### Calculated band gap, density of states near the Fermi level and volume per atom of crystals of space group Immm that contain oxygen

PBE calculations in VASP 6.6.1 gave the band gap, density of states near the Fermi level and volume per atom listed here for 14 crystals of space group Immm that contain oxygen.

\begin{tabular}{lrrr}
\hline
crystal & band gap (eV) & DOS within 0.2 eV of the Fermi level (states/eV per atom) & volume per atom (Å³) \\
\hline
Sr2PbO3 & 0.0 & 0.152 & 18.2 \\
FePb2O3 & 0.0 & 0.371 & 15.9 \\
CuPb2O3 & 0.0 & 0.150 & 15.6 \\
PdPb2O3 & 0.0 & 0.152 & 16.1 \\
Na2CuO2 & 0.0 & 0.151 & 13.5 \\
Ca2Cu3O5 & 0.0 & 0.439 & 11.7 \\
Na2CrO2 & 0.0 & 0.569 & 13.9 \\
Mg2CuO3 & 0.0 & 0.490 & 9.6 \\
Sr3Ni2O5 & 0.0 & 0.472 & 14.0 \\
ZnSn2O3 & 0.0 & 0.131 & 16.1 \\
Sr2MnO3 & 0.0 & 0.155 & 15.1 \\
Sr2CuO3 & 0.0 & 0.124 & 15.0 \\
ZnCu2O3 & 0.0 & 0.616 & 9.8 \\
Zr2NbO6 & 0.0 & 0.658 & 10.9 \\
\hline
\end{tabular}

At the extremes of volume per atom stand Sr2PbO3 with 18.2 Å³ and Mg2CuO3 with 9.6 Å³. Broadly, density of states near the Fermi level and volume per atom run opposite, so a higher density of states near the Fermi level usually means a smaller volume per atom. Compare Sr2PbO3 and Sr2CuO3: the density of states near the Fermi level is 0.152 states/eV per atom against 0.124 states/eV per atom, so higher for Sr2PbO3, but the volume per atom of Sr2PbO3, 18.2 Å³, is larger than the 15.0 Å³ of Sr2CuO3. With density of states near the Fermi level 0.152 states/eV per atom for Sr2PbO3 and 0.151 states/eV per atom for Na2CuO2, the two are close, yet their volumes per atom differ clearly: 18.2 Å³ against 13.5 Å³.